**Calculated bulk modulus and shear modulus of crystals that contain scandium**

The table that follows gathers 11 crystals that contain scandium together with their bulk modulus and shear modulus. The values are not measured but calculated, with PET-OMat-S as implemented in UPET 0.3.1.

\begin{tabular}{lrrr}
\hline
crystal & structure & bulk modulus (GPa) & shear modulus (GPa) \\
\hline
ScAlP2 & R3m & 67.5 & 16.7 \\
ScTlS2 & R-3m & 51.3 & 28.7 \\
Y2Sc3InAs6 & Cm & 74.0 & 39.1 \\
Sc3HfRu8 & R3m & 199.5 & 49.8 \\
Sc3SnN & Pm-3m & 103.1 & 66.8 \\
ScTaFeCo & P4mm & 142.7 & 70.0 \\
Sc3InC & Pm-3m & 95.1 & 80.4 \\
ScIr3 & Cu3Au type & 218.9 & 106.0 \\
YSc2InN4 & P1 & 167.9 & 110.8 \\
Y3Sc3AlN7 & R3m & 174.4 & 113.5 \\
Sc5TiN6 & P-3m1 & 202.3 & 157.8 \\
\hline
\end{tabular}

Looking down the table, I see that the crystals with a higher shear modulus mostly show a higher bulk modulus too. Consider Sc3InC and Sc3HfRu8. The shear modulus is 80.4 GPa for Sc3InC and 49.8 GPa for Sc3HfRu8, so Sc3InC has the higher shear modulus. Its bulk modulus, however, is lower: 95.1 GPa, as against 199.5 GPa. The bulk modulus ranges from 51.3 GPa for ScTlS2 to 218.9 GPa for ScIr3.